## Calculated ionisation energy, minimum direct gap and electron affinity for films with (100) faces that contain phosphorus

This data set contains 12 films with (100) faces that contain phosphorus. For each, VASP with PBEsol provides the calculated ionisation energy, minimum direct gap and electron affinity.

| crystal | crystal structure | film | ionisation energy (eV) | minimum direct gap (eV) | electron affinity (eV) |
|---|---|---|---|---|---|
| Ta3P3S2O13(100) | – | 10 Å, S at the surface | 6.2 | 1.45 | 4.81 |
| Al5AsP4(100) | I-4 | 13.1 Å | 5.1 | 0.87 | 4.75 |
| Al4GaP5(100) | I-4 | 17.3 Å | 5.6 | 1.11 | 4.72 |
| InB2P3(100) | Imm2 | 6.8 Å | 5.3 | 0.71 | 4.68 |
| Al6SbAsP4(100) | – | 8 Å, Sb at the surface | 5.5 | 1.43 | 4.39 |
| Al5As2P3(100) | Imm2 | 7.9 Å | 5.6 | 1.28 | 4.38 |
| Al4InAs2P3(100) | Imm2 | 8.0 Å | 5.4 | 1.45 | 4.32 |
| Sb2PClO(100) | P4/nmm | 3.9 Å | 5.0 | 0.74 | 4.22 |
| Al2Ga2P3Cl3(100) | C2 | 5.1 Å | 5.3 | 1.42 | 4.06 |
| Al3AsP2(100) | Imm2 | 3.9 Å | 5.9 | 2.24 | 3.81 |
| AlGa4As3P2(100) | I-4m2 | 3.9 Å | 5.4 | 1.61 | 3.80 |
| Sr2ZnAsP(100) | Cmc2_1 | 6.3 Å | 3.6 | 0.27 | 3.33 |

In most cases, a crystal whose minimum direct gap is larger also has a higher ionisation energy. Compare Al4InAs2P3(100) with Al4GaP5(100): Al4InAs2P3(100) has a larger minimum direct gap (1.45 eV against 1.11 eV), and still its ionisation energy is lower (5.4 eV against 5.6 eV). One more exception comes from AlGa4As3P2(100) and Al5As2P3(100). Although AlGa4As3P2(100) has the larger minimum direct gap, 1.61 eV compared with 1.28 eV, its ionisation energy of 5.4 eV is lower than the 5.6 eV of Al5As2P3(100). Averaged over the 8 crystals that contain aluminium, the minimum direct gap comes to 1.43 eV. The other crystals give a mean of 0.79 eV.